Mean nearest-neighbour distance, density of states near the Fermi level, work function and surface energy of films that contain tin

For 7 films that contain tin, the mean nearest-neighbour distance, density of states near the Fermi level, work function and surface energy given below were calculated with PBEsol using Quantum ESPRESSO.

| crystal | crystal structure | film | mean nearest-neighbour distance (Å) | DOS within 0.2 eV of the Fermi level (states/eV per atom) | work function (eV) | surface energy (J/m²) |
|---|---|---|---|---|---|---|
| SnPb(11-20) | R-3m | 6.8 Å | 3.10 | 0.42 | 3.89 | 0.34 |
| Li2Sn5(100) | P4/mbm | 10.2 Å | 2.96 | 0.43 | 3.91 | 0.56 |
| HfSn(001) | P2_13 | 11.2 Å | 2.92 | 0.63 | 3.92 | 1.30 |
| CrSn2(0001) | P6_422 | 12.4 Å | 2.83 | 0.76 | 4.19 | 0.58 |
| SiSn(11-20) | NiAs type | 7.6 Å | 2.74 | 0.53 | 4.48 | 0.74 |
| PdSn(001) | Pnma | 12.6 Å | 2.66 | 0.47 | 4.24 | 1.18 |
| Cu2AgAuSn2(100) | I4mm | 6.2 Å | 2.63 | 0.33 | 4.45 | 0.93 |

Crystals with a larger work function generally have a smaller mean nearest-neighbour distance. Although the work function of SiSn(11-20) is larger than that of PdSn(001) (4.48 eV against 4.24 eV), its mean nearest-neighbour distance is larger (2.74 Å against 2.66 Å). Of the crystals listed, SnPb(11-20) has the largest mean nearest-neighbour distance (3.10 Å) and Cu2AgAuSn2(100) the smallest mean nearest-neighbour distance (2.63 Å).